For 13 crystals that contain carbon, the density of states near the Fermi level and volume per atom were calculated with MS2 using GPAW 26.7.0, and the results are given below. Unlike the other columns, the mean atomic mass was obtained from the formula alone.

```
crystal        structure  DOS within 0.2 eV of the Fermi level (states/eV per atom)  volume per atom (Å³)  mean atomic mass (u)
RuWCN               Pmm2                                                      0.633                10.001                    78
Cu2C        antifluorite                                                      0.491                 9.989                    46
LuNi2B2C          I4/mmm                                                      0.471                10.280                    54
TaVC2              P-6m2                                                      0.452                10.009                    64
Nb2CS           P6_3/mmc                                                      0.401                13.625                    57
Ta4NbVC4            C2/m                                                      0.345                12.227                    92
Sn2C        antifluorite                                                      0.284                20.355                    83
WC             NiAs type                                                      0.268                10.361                    98
Si3Ge2PbC2            Cm                                                      0.248                17.962                    58
Si3Ge2SnC2            Cm                                                      0.225                15.867                    47
HfC            NiAs type                                                      0.217                13.043                    95
TaWCN               Pmm2                                                      0.075                10.511                    98
Ge5C                P3m1                                                      0.073                19.181                    63
```

The calculated density of states near the Fermi level was highest for RuWCN (0.633 states/eV per atom) and lowest for Ge5C (0.073 states/eV per atom). Volume per atom and density of states near the Fermi level tended to move in opposite directions: where the volume per atom was larger, the density of states near the Fermi level was mostly lower.

One exception was Sn2C: its volume per atom was larger than that of TaWCN (20.355 Å³ against 10.511 Å³), yet its density of states near the Fermi level was higher (0.284 states/eV per atom against 0.075 states/eV per atom). The mean density of states near the Fermi level was 0.182 states/eV per atom for the 3 crystals that contain germanium, and 0.364 states/eV per atom for the rest.